**The band gaps of crystals of space group Cm, as calculated**

Below, the band gaps are listed for 14 crystals of space group Cm. These values were obtained from calculations with HSE06 in VASP. The calculations were done on structures that had previously been relaxed with PBEsol. Unlike the other columns, the mean atomic mass follows from the formula and not from the calculations.

| crystal | band gap (eV) | mean atomic mass (u) |
|---|---|---|
| Li4Sn2SO5 | 3.46 | 31.44 |
| Si7Ge | 1.16 | 33.65 |
| Al3AsP2 | 2.53 | 36.30 |
| MgZn4O5 | 2.82 | 36.58 |
| AlGa2BP4 | 1.62 | 37.64 |
| AlGa5N6 | 3.60 | 38.30 |
| Al6SbAs4P | 1.88 | 51.19 |
| Al3Ga3As4P2 | 2.01 | 54.31 |
| Si4Ge5Sn | 0.94 | 59.42 |
| HfCd2SnO6 | 3.09 | 61.80 |
| Ni2TeS | 0.00 | 69.26 |
| AlIn2Sb2P | 1.12 | 88.52 |
| Ba3CdSiGe4 | 0.00 | 93.67 |
| Cs4Sb3Br3 | 0.00 | 113.66 |

The mean atomic mass and the band gap broadly run in opposite directions: the crystals with a higher mean atomic mass mostly have a smaller band gap. An exception is seen with HfCd2SnO6 and Si7Ge: HfCd2SnO6 has the higher mean atomic mass (61.80 u against 33.65 u), yet its band gap (3.09 eV) is larger than that of Si7Ge (1.16 eV). AlGa2BP4 and AlGa5N6 have nearly the same mean atomic mass (37.64 u and 38.30 u), but clearly different band gaps: 1.62 eV and 3.60 eV.

Some of the crystals here exist only on paper, and calculations of this kind cannot show whether all of them can be made.